### Calculated mean nearest-neighbour distance and density for crystals of space group P3m1

Calculations with PET-OMat-S+D3(BJ) in UPET were carried out for 18 crystals of space group P3m1, and the resulting mean nearest-neighbour distance and density are tabulated below. Values of the mean atomic mass derive from the formula rather than from the calculations.

```
crystal     mean nearest-neighbour distance (Å)  density (g/cm³)  mean atomic mass (u)
W2Te3Se                                  2.6649              9.9                138.24
MoTeSe                                   2.6090              7.6                100.84
Mo2TeSe3                                 2.5606              7.4                 92.74
La3Sc2InN6                               2.4050              6.6                 58.79
HfSnSe3S                                 2.6544              6.5                 94.36
ScCuTe2                                  2.6238              6.0                 90.93
ZrHfSe2S2                                2.5917              5.9                 81.96
GaIn3TeSe3                               2.6587              5.5                 97.34
Ga2SbAs                                  2.5292              5.4                 84.03
GaB2As3                                  2.1255              5.3                 52.68
Zn2BeTeSe2                               2.3637              5.3                 70.89
GeSeS                                    2.4800              4.8                 61.22
MgZn2TeSe2                               2.5160              4.7                 73.43
Zn8Se3S5                                 2.3544              4.6                 57.52
BaBeSe2                                  2.4523              4.4                 76.07
TiSnS4                                   2.4973              3.9                 49.14
ScAl3N4                                  1.9132              3.3                 22.74
KNa2Nb3S9                                2.4705              3.1                 43.49
```

The mean nearest-neighbour distance mostly increases along with the mean atomic mass. This does not hold for Zn2BeTeSe2 and TiSnS4. The mean atomic mass of Zn2BeTeSe2 is higher, 70.89 u against 49.14 u, while its mean nearest-neighbour distance is smaller, 2.3637 Å against 2.4973 Å. The mean nearest-neighbour distance ranges from 1.9132 Å for ScAl3N4 to 2.6649 Å for W2Te3Se. It cannot be concluded from these calculations that all of the crystals can be made. Several exist only on paper.